## Results for carbon vacancies: maximum shift of a host atom and outward shift of the neighbours

Below are the maximum shift of a host atom and outward shift of the neighbours of 8 carbon vacancies. All values come from calculations with SevenNet-0+D3(BJ) in SevenNet.

| crystal | crystal structure | defect | max. shift of a host atom (Å) | mean outward shift of neighbours (Å) |
|---|---|---|---|---|
| ZrSiC2 | P3m1 | C vacancy (site 3 of 6), cell of 35 atoms | 0.34 | 0.17 |
| Si2PbC3 | P6_3mc | C vacancy (next to 4 Si), cell of 35 atoms | 0.19 | 0.13 |
| In2CS | R3m | C vacancy, cell of 27 atoms | 0.51 | 0.07 |
| Al4C3 | R-3m | C vacancy (6-fold site), cell of 48 atoms | 0.08 | 0.06 |
| Si4SnC5 | R3m | C vacancy (site 5 of 5), cell of 29 atoms | 0.06 | 0.04 |
| Y3TlC | Pm-3m | C vacancy, cell of 39 atoms | 0.03 | 0.03 |
| SiC | P6_3mc | C vacancy (site 1 of 3), cell of 47 atoms | 0.02 | 0.00 |
| Ge2CO2 | I-4m2 | C vacancy, cell of 24 atoms | 0.18 | −0.13 |

With 0.51 Å, the maximum shift of a host atom of the C vacancy in In2CS is the largest in the table. The maximum shift of a host atom of the C vacancy in SiC, 0.02 Å, is the smallest. As a tendency, a larger outward shift of the neighbours goes with a larger maximum shift of a host atom. A few crystals may depart from it. Compare the C vacancy in Si4SnC5 with the C vacancy in Ge2CO2: the outward shift of the neighbours is larger for the C vacancy in Si4SnC5 (0.04 Å) than for the C vacancy in Ge2CO2 (−0.13 Å), while the maximum shift of a host atom of the C vacancy in Si4SnC5 (0.06 Å) is smaller than that of the C vacancy in Ge2CO2 (0.18 Å). This is an exception to the tendency.